Maximum atomic spin moment, degree of spin polarisation near the Fermi level and density of states near the Fermi level for crystals that contain iron

We calculated the maximum atomic spin moment, degree of spin polarisation near the Fermi level and density of states near the Fermi level of 8 crystals that contain iron with PBE, using PySCF. The values are collected below. Structure relaxation was done earlier, with PBEsol. The column for mean atomic mass is taken from the formula of each crystal rather than calculated.

| crystal | structure | max. spin moment of an atom (μB) | mean atomic mass (u) | degree of spin polarisation (%) | DOS within 0.2 eV of the Fermi level (states/eV per atom) |
|---|---|---|---|---|---|
| SrFeSiO2 | P4/mmm | 2.6 | 41 | 19.86 | 0.48 |
| FeNi | P4/mmm | 2.8 | 57 | 44.08 | 0.59 |
| Fe3Sn | P6_3/mmc | 2.4 | 72 | 1.21 | 0.60 |
| Fe3Si | Cu3Au type | 2.2 | 49 | 62.13 | 0.66 |
| Fe2Ni3Pt3 | P4mm | 3.2 | 109 | 51.78 | 0.81 |
| FeGe | P2_13 | 1.2 | 64 | 73.05 | 0.82 |
| Fe2Pd3Pt3 | P4mm | 3.4 | 127 | 35.49 | 0.90 |
| FeCoPd2 | Heusler | 3.3 | 82 | 84.98 | 1.26 |

Crystals with a higher mean atomic mass mostly have a higher density of states near the Fermi level as well. The tendency does not hold for FeNi and Fe3Si. With a mean atomic mass of 57 u against 49 u, FeNi still has a density of states near the Fermi level of 0.59 states/eV per atom, which is lower than the 0.66 states/eV per atom of Fe3Si. FeCoPd2 has the highest density of states near the Fermi level, at 1.26 states/eV per atom. SrFeSiO2 has the lowest, at 0.48 states/eV per atom.